The following table holds the density and volume per atom of 19 crystals of 5 elements. The values come from calculations in SevenNet 0.13.0 with SevenNet-0.

| crystal | structure | density (g/cm³) | volume per atom (Å³) |
|---|---|---|---|
| Li3AlGa2S5O | Cm | 3.2 | 15.870 |
| Ga3In3Sb3AsP2 | Pm | 5.1 | 28.629 |
| Al5CoCuIrRu2 | Pm | 8.2 | 13.133 |
| NaCa2LaTi4O12 | P-42m | 4.5 | 11.659 |
| BaSrZrSnO6 | F-43m | 6.0 | 14.675 |
| HfTiSnPbO6 | F-43m | 8.1 | 13.323 |
| Li2AgAuPd2O4 | Pmm2 | 7.8 | 12.653 |
| CaZrHfPbO6 | F-43m | 7.1 | 14.382 |
| Mg3Sc2Al3InO12 | Cm | 3.9 | 11.248 |
| RbCdCO3F | P-6m2 | 4.3 | 15.203 |
| ZrHfSiSnO8 | Pmmm | 6.4 | 11.696 |
| Sr2FeCuSO3 | P4/nmm | 5.1 | 15.314 |
| MgAl2Ga2CdO8 | Imm2 | 5.0 | 10.831 |
| Sc2NbPb4BiO12 | Pmm2 | 7.9 | 14.864 |
| In4CoNi5AgPd | Pmm2 | 8.5 | 16.676 |
| Cs2CdPbBr5Cl | Pmmm | 4.4 | 38.774 |
| Mg2SiGeSn2O10 | Cm | 4.8 | 11.941 |
| Ba3SrMg2P3Cl3 | Cm | 3.3 | 31.793 |
| BaSrMgTeO6 | F-43m | 5.8 | 13.463 |

The table shows no clear relation between the density and the volume per atom. Dividing the mean atomic mass (u) by the volume per atom (Å³) and multiplying by 1.6605 gives the density in g/cm³.